Listed here are distance to the site's neighbours and change in volume per atom for 9 point defects in crystals that contain cobalt. They were obtained from calculations with LAMMPS at the MEAM level.

| crystal | crystal structure | defect | mean distance to neighbours (Å) | change in volume (%) |
|---|---|---|---|---|
| Al3Co | Cu3Au type | 11.1% Ni | 2.695 | −0.025 |
| MnFeCo6 | Pmm2 | Ni-doped, cell of 32 atoms | 2.517 | 0.088 |
| Co | fcc | 12.5% Mn | 2.505 | 0.486 |
| Fe4Co3Ni | Im-3m | Mn-doped, cell of 32 atoms | 2.488 | 0.191 |
| Fe4Co | R-3m | 14.3% Mn | 2.486 | 0.177 |
| Fe5Co3 | Im-3m | Mn-doped, cell of 32 atoms | 2.482 | 0.071 |
| Fe9Co7 | Pm-3m | 11.1% Mn | 2.480 | 0.153 |
| AlCo | CsCl type | 12.5% Ni | 2.470 | 0.318 |
| Fe5Co | Cmmm | 11.1% Ni | 2.458 | 0.050 |

At the upper end of the change in volume per atom range is Co with 12.5% Mn with 0.486 %. At the lower end is Al3Co with 11.1% Ni with −0.025 %. No clear dependence of the change in volume per atom on the distance to the site's neighbours can be read from the table. For the 6 crystals in the table that contain iron, the change in volume per atom averages 0.122 %. The remaining crystals average 0.260 %.